The change in volume per atom and distance to the site's neighbours were calculated for 12 point defects in crystals that contain oxygen. The method is PBE. The program is VASP 6.6.1.

```json
[
  {"crystal": "BaSrTi2O6", "crystal structure": "Amm2", "defect": "4.17% P", "change in volume (%)": 5.138, "mean distance to neighbours (Å)": 2.39},
  {"crystal": "ZrSiO4", "crystal structure": "I4_1/a", "defect": "Lu-doped, cell of 24 atoms", "change in volume (%)": 2.207, "mean distance to neighbours (Å)": 2.31},
  {"crystal": "MgZnO2", "crystal structure": "R-3m", "defect": "F-doped, cell of 28 atoms", "change in volume (%)": 3.116, "mean distance to neighbours (Å)": 2.29},
  {"crystal": "ZnCuO2", "crystal structure": "P3m1", "defect": "11.1% Y", "change in volume (%)": 3.592, "mean distance to neighbours (Å)": 2.20},
  {"crystal": "NiO", "crystal structure": "rock salt", "defect": "6.25% Cu", "change in volume (%)": 0.017, "mean distance to neighbours (Å)": 2.18},
  {"crystal": "MgZn2O3", "crystal structure": "P3m1", "defect": "Y-doped, +0.75% biaxial strain in the (0001) plane, cell of 24 atoms", "change in volume (%)": 2.505, "mean distance to neighbours (Å)": 2.13},
  {"crystal": "GaAuO2", "crystal structure": "P6_3/mmc", "defect": "12.5% Zn", "change in volume (%)": 0.015, "mean distance to neighbours (Å)": 2.10},
  {"crystal": "Mg2Zn3O5", "crystal structure": "Cm", "defect": "Fe-doped, cell of 30 atoms", "change in volume (%)": 0.315, "mean distance to neighbours (Å)": 2.00},
  {"crystal": "ZrTiO4", "crystal structure": "I-4m2", "defect": "Si-doped, cell of 30 atoms", "change in volume (%)": -2.262, "mean distance to neighbours (Å)": 1.84},
  {"crystal": "Zn3CdO4", "crystal structure": "P3m1", "defect": "8.33% Al", "change in volume (%)": -0.490, "mean distance to neighbours (Å)": 1.83},
  {"crystal": "VCrO4", "crystal structure": "Cmcm", "defect": "25% Mo", "change in volume (%)": 2.169, "mean distance to neighbours (Å)": 1.80},
  {"crystal": "Ag3AsO4", "crystal structure": "P-43n", "defect": "Ge-doped, cell of 32 atoms", "change in volume (%)": -1.405, "mean distance to neighbours (Å)": 1.79}
]
```

The largest value of the distance to the site's neighbours is 2.39 Å, for BaSrTi2O6 with 4.17% P. The smallest is 1.79 Å, for Ge-doped Ag3AsO4. Crystals with a larger change in volume per atom mostly have a larger distance to the site's neighbours.

VCrO4 with 25% Mo is an exception. Its change in volume per atom is larger than that of GaAuO2 with 12.5% Zn (2.169 % against 0.015 %). But its distance to the site's neighbours is smaller: 1.80 Å against 2.10 Å. Compare also ZnCuO2 with 11.1% Y with Lu-doped ZrSiO4. ZnCuO2 with 11.1% Y has the larger change in volume per atom of the two (3.592 % and 2.207 %). Even so, the distance to the site's neighbours of ZnCuO2 with 11.1% Y is smaller: 2.20 Å, against 2.31 Å for Lu-doped ZrSiO4. Lu-doped ZrSiO4 and VCrO4 with 25% Mo have nearly the same change in volume per atom, 2.207 % and 2.169 %. Their distance to the site's neighbours differs clearly: 2.31 Å against 1.80 Å.